The following table gives calculated minimum optical phonon frequency, minimum direct gap, mean nearest-neighbour distance and maximum zone-centre phonon frequency without LO shift for 7 crystals of space group P-4m2. The calculations used PBE and were carried out with VASP 6.6.1.

| crystal | min. optical phonon at Γ (cm⁻¹) | minimum direct gap (eV) | mean nearest-neighbour distance (Å) | max. phonon at Γ, no LO shift (cm⁻¹) |
|---|---|---|---|---|
| HfSiO4 | −44.2 | 2.4 | 1.878 | 752 |
| Al2Ga3InN6 | 91.7 | 1.4 | 1.960 | 748 |
| GaAl3As4 | 73.2 | 1.3 | 2.483 | 376 |
| Al3InAs4 | 56.8 | 1.0 | 2.510 | 365 |
| GaIn3P4 | 59.7 | 0.6 | 2.515 | 332 |
| In4AsP3 | 51.6 | 0.2 | 2.597 | 310 |
| Rb3K3Au2O2 | 25.7 | 0.2 | 2.940 | 274 |

A higher maximum zone-centre phonon frequency without LO shift goes, for most of the crystals, with a larger minimum direct gap. Where a phonon frequency in the table is negative, it should be read as an imaginary frequency. This indicates that the structure is unstable in the form considered.